**Computed work function and maximum atomic spin moment of selected films with (110) faces**

Here we collect calculated work function and maximum atomic spin moment for 11 films with (110) faces. The calculations used PBEsol and were run in VASP 6.6.1.

| crystal | crystal structure | film | work function (eV) | max. spin moment of an atom (μB) |
|---|---|---|---|---|
| Ti3SeO5(110) | – | 10 Å, Se at the surface | 5.495 | 0.289 |
| CoPt(110) | P4/mmm | 7.5 Å | 5.220 | 1.981 |
| MnBe2Co(110) | Heusler | 7.4 Å | 5.014 | 2.939 |
| Fe5Co2Ni3(110) | P2/m | 4.3 Å | 4.866 | 2.815 |
| Fe2CoNi2(110) | I4/mmm | 5.2 Å | 4.836 | 2.894 |
| Mn2CoNi(110) | P4/mmm | 8.1 Å | 4.752 | 3.448 |
| MnFePdSi(110) | – | 8 Å, Fe at the surface | 4.751 | 3.623 |
| CoCu2(110) | I4/mmm | 6.9 Å | 4.686 | 1.776 |
| FeCoB(110) | Fmmm | 3.6 Å | 4.505 | 2.482 |
| TiAu(110) | – | 7 Å, Au at the surface | 4.138 | 0.715 |
| ScTaFeRu(110) | P4mm | 4.4 Å | 4.037 | 1.548 |

In this table there is no clear relation between the maximum atomic spin moment and the work function. The work function is largest for Ti3SeO5(110) (5.495 eV) and smallest for ScTaFeRu(110) (4.037 eV).